This table covers 6 point defects in crystals that contain manganese and gives maximum atomic spin moment and density of states near the Fermi level for each. The values come from SCAN calculations run in VASP. The structures were relaxed beforehand with PBE.

```
crystal	crystal structure	defect	max. spin moment of an atom (μB)	DOS within 0.4 eV of the Fermi level (states/eV per atom)
MnFe2Pt	Pmm2	25% Pb	3.7	0.7
LaMn2Ge2	I4/mmm	Ge vacancy, cell of 24 atoms	3.8	0.7
MnNiGe	P6_3/mmc	25% Al, −2% biaxial strain in the (0001) plane	3.7	0.5
MnPdAs	P-62m	Mn-on-As antisite (next to 6 Mn and 3 Pd), cell of 27 atoms	4.1	0.5
CsMn2P2	I4/mmm	25% Cu	3.2	0.4
Mn2ZnSe4	I4_1/amd	Cu-doped, cell of 28 atoms	4.0	0.3
```

Here the density of states near the Fermi level of a crystal does not help to predict its maximum atomic spin moment.